Below are 11 films with (001) faces with their mean nearest-neighbour distance, band gap and ionisation energy. All values were calculated with r2SCAN+D3(BJ)-ATM in the unnamed code.

\begin{tabular}{lrrrrr}
\hline
crystal & crystal structure & film & mean nearest-neighbour distance (Å) & band gap (eV) & ionisation energy (eV) \\
\hline
Mg4VO5(001) & I4/m & 6.4 Å & 2.08 & 0.4 & 1.89 \\
YSc2N3(001) & Cmcm & 7.0 Å & 2.21 & 0.7 & 3.36 \\
LaBiO4(001) & C2/c & 8.3 Å & 2.13 & 1.2 & 5.92 \\
Mg4Zn3O7(001) & C2/m & 13.4 Å & 2.04 & 2.2 & 5.50 \\
ScVO4(001) & I4\_1/a & 10.6 Å & 1.78 & 2.8 & 8.12 \\
SiGeN2O(001) & P2\_1 & 4.8 Å & 1.70 & 2.9 & 6.68 \\
NbGaO4(001) & P2/c & 9.9 Å & 1.88 & 3.1 & 7.23 \\
SiO2(001) & P4\_2/mnm & 8.1 Å & 1.69 & 3.5 & 7.10 \\
LaScO3(001) & Pnma & 11.3 Å & 2.12 & 4.1 & 5.80 \\
ThGeO4(001) & I4\_1/a & 11.5 Å & 1.86 & 4.5 & 7.03 \\
CaSO4(001) & Cmcm & 10.5 Å & 1.62 & 6.3 & 7.45 \\
\hline
\end{tabular}

Of all the crystals here, YSc2N3(001) has the largest mean nearest-neighbour distance (2.21 Å) and CaSO4(001) the smallest (1.62 Å). There is a general tendency for the mean nearest-neighbour distance to be smaller where the ionisation energy is higher. The trend breaks down for NbGaO4(001) and SiGeN2O(001). Although NbGaO4(001) has the higher ionisation energy of the two (7.23 eV and 6.68 eV), its mean nearest-neighbour distance is larger than that of SiGeN2O(001) (1.88 Å and 1.70 Å).